We consider 7 crystals of space group Pmm2. Their density of states near the Fermi level and formation energy, given in the table, are results of PBE calculations carried out in VASP 6.6.1.

```
crystal	DOS within 0.2 eV of the Fermi level (states/eV per atom)	formation energy (eV/atom)
InCuAg2	0.3	0.0207
Ta3NbSi4	0.4	-0.2999
Zr4Hf3Ge	1.0	-0.1008
Al2Cu3Ag3	0.3	-0.0592
Ga2B2AsN3	0.2	-0.2082
CoAg3	1.0	0.3188
TiTaSi2	0.6	-0.3844
```

The formation energy is highest for CoAg3, which reaches 0.3188 eV/atom, and lowest for TiTaSi2, which has -0.3844 eV/atom. No consistent connection between the formation energy and the density of states near the Fermi level can be discerned in these data. The mean formation energy is 0.0934 eV/atom among the 3 crystals that contain silver and -0.2483 eV/atom among the rest.